Crystals of space group R3m: basal-plane Drude plasma energy, density of states near the Fermi level, basal-plane product of resistivity and mean free path and formation energy

This table holds basal-plane Drude plasma energy, density of states near the Fermi level, basal-plane product of resistivity and mean free path and formation energy for 6 crystals of space group R3m. The values come from PBEsol calculations in GPAW.

| crystal | basal-plane Drude plasma energy (eV) | DOS within 0.2 eV of the Fermi level (states/eV per atom) | basal-plane product of resistivity and mean free path (×10⁻¹⁶ Ω m²) | formation energy (eV/atom) |
|---|---|---|---|---|
| TaGeC2 | 3.9 | 0.34 | 18.88 | 0.375 |
| RuWC | 4.9 | 0.61 | 8.29 | 0.163 |
| WMoC | 6.6 | 0.49 | 7.32 | -0.097 |
| TaMoCN | 6.6 | 0.35 | 7.09 | -0.550 |
| ZrTaCN | 7.3 | 0.30 | 8.02 | -1.237 |
| TaNbCN | 8.0 | 0.29 | 6.79 | -0.943 |

TaGeC2 has the highest formation energy in the table (0.375 eV/atom), and ZrTaCN has the lowest (-1.237 eV/atom). The basal-plane Drude plasma energy tends to be lower where the formation energy is higher. TaNbCN runs against this: its formation energy is higher than that of ZrTaCN (-0.943 eV/atom against -1.237 eV/atom), but its basal-plane Drude plasma energy is higher (8.0 eV against 7.3 eV). The 3 crystals that contain nitrogen have a mean formation energy of -0.910 eV/atom, the others one of 0.147 eV/atom.